Here are 15 crystals that contain germanium. Their minimum optical phonon frequency, density and volume per atom were calculated with PET-OMAD-S in UPET 0.3.1.

```json
[
  {"crystal": "NbWSi2Ge2", "structure": "Amm2", "min. optical phonon at Γ (cm⁻¹)": 95.5, "density (g/cm³)": 9.050, "volume per atom (Å³)": 14.622},
  {"crystal": "GaGeBiSe4", "structure": "I-4m2", "min. optical phonon at Γ (cm⁻¹)": -100.2, "density (g/cm³)": 6.635, "volume per atom (Å³)": 23.855},
  {"crystal": "ZrTiSi2Ge2", "structure": "C2", "min. optical phonon at Γ (cm⁻¹)": 110.2, "density (g/cm³)": 5.939, "volume per atom (Å³)": 15.869},
  {"crystal": "Si5Ge6Sn", "structure": "Pm", "min. optical phonon at Γ (cm⁻¹)": 39.1, "density (g/cm³)": 4.314, "volume per atom (Å³)": 22.288},
  {"crystal": "Ge5As3", "structure": "P4/mmm", "min. optical phonon at Γ (cm⁻¹)": -135.6, "density (g/cm³)": 6.399, "volume per atom (Å³)": 19.070},
  {"crystal": "Ge5Sn7", "structure": "Pmm2", "min. optical phonon at Γ (cm⁻¹)": 31.4, "density (g/cm³)": 5.591, "volume per atom (Å³)": 29.556},
  {"crystal": "ScGaGe", "structure": "P6_3/mmc", "min. optical phonon at Γ (cm⁻¹)": 71.8, "density (g/cm³)": 5.931, "volume per atom (Å³)": 17.479},
  {"crystal": "GaGe2Sb3Te4Se4", "structure": "Cm", "min. optical phonon at Γ (cm⁻¹)": -72.2, "density (g/cm³)": 6.105, "volume per atom (Å³)": 27.328},
  {"crystal": "Ru2SiGe", "structure": "Pmn2_1", "min. optical phonon at Γ (cm⁻¹)": 121.2, "density (g/cm³)": 9.096, "volume per atom (Å³)": 13.822},
  {"crystal": "Sc2CuGeN4", "structure": "P-6m2", "min. optical phonon at Γ (cm⁻¹)": 60.4, "density (g/cm³)": 4.875, "volume per atom (Å³)": 12.013},
  {"crystal": "WSi2GeO8", "structure": "P3", "min. optical phonon at Γ (cm⁻¹)": -68.9, "density (g/cm³)": 3.292, "volume per atom (Å³)": 18.520},
  {"crystal": "Si3GeSnC3", "structure": "C2", "min. optical phonon at Γ (cm⁻¹)": 104.7, "density (g/cm³)": 4.702, "volume per atom (Å³)": 13.756},
  {"crystal": "TiNbSi2Ge2", "structure": "C2", "min. optical phonon at Γ (cm⁻¹)": 140.1, "density (g/cm³)": 6.359, "volume per atom (Å³)": 14.893},
  {"crystal": "CaAlGe", "structure": "P-6m2", "min. optical phonon at Γ (cm⁻¹)": 54.0, "density (g/cm³)": 3.485, "volume per atom (Å³)": 22.187},
  {"crystal": "PdGe", "structure": "NiAs type", "min. optical phonon at Γ (cm⁻¹)": 100.2, "density (g/cm³)": 9.003, "volume per atom (Å³)": 16.512}
]
```

A larger volume per atom usually goes with a lower minimum optical phonon frequency. An exception: ZrTiSi2Ge2 has a larger volume per atom than Sc2CuGeN4 (15.869 Å³, 12.013 Å³), and still its minimum optical phonon frequency is higher (110.2 cm⁻¹, 60.4 cm⁻¹). Another exception is Ge5Sn7 against Ge5As3. The volume per atom of Ge5Sn7 is larger, 29.556 Å³ against 19.070 Å³, but its minimum optical phonon frequency of 31.4 cm⁻¹ is higher than the -135.6 cm⁻¹ of Ge5As3. Any negative phonon frequency in the table is really an imaginary frequency, so this form of the structure is not stable.